The table below lists the density of states near the Fermi level and distance to the site's neighbours of 14 point defects in crystals that contain tin, calculated with rev-vdW-DF2 in CP2K.

```
crystal      crystal structure                                           defect  DOS within 0.4 eV of the Fermi level (states/eV per atom)  mean distance to neighbours (Å)
Ni2AgSn                   R-3m  25% Cu, +1.6% biaxial strain in the (111) plane                                                       0.63                             2.57
WSnTe4                   P-6m2                                         6.25% Sb                                                       0.53                             2.78
Ge5Sn3                      R3                       Si-doped, cell of 32 atoms                                                       0.39                             2.50
NbSnSeS3                  P3m1                       Ta-doped, cell of 24 atoms                                                       0.39                             2.51
Ca2Ge2Sn                P4/mbm                                         12.5% Sb                                                       0.38                             2.73
HfSnTe2S2                 Imma                       As-doped, cell of 24 atoms                                                       0.37                             2.71
TaSn2Se4S2                P3m1                        N-doped, cell of 36 atoms                                                       0.30                             2.04
GeSnPbC                    R3m                                           25% Ga                                                       0.23                             2.66
SiGe5Sn4                   R3m                                          6.67% N                                                       0.22                             2.22
GeSnTe2                 Pmn2_1                                           25% Bi                                                       0.21                             3.09
SiGe2Sn                   P3m1                                         12.5% Bi                                                       0.19                             2.77
HfSnSe2S2                    –                                    25% Sb, sheet                                                       0.18                             2.72
Si5Sn                    P-3m1                                            10% P                                                       0.13                             2.36
Si5Ge3Sn3C5                 Pm                                            20% B                                                       0.12                             1.92
```

The density of states near the Fermi level and the distance to the site's neighbours do not appear to be related in any clear way for these crystals. GeSnTe2 with 25% Bi has the largest distance to the site's neighbours in the table, at 3.09 Å, whereas the smallest distance to the site's neighbours belongs to Si5Ge3Sn3C5 with 20% B, at 1.92 Å.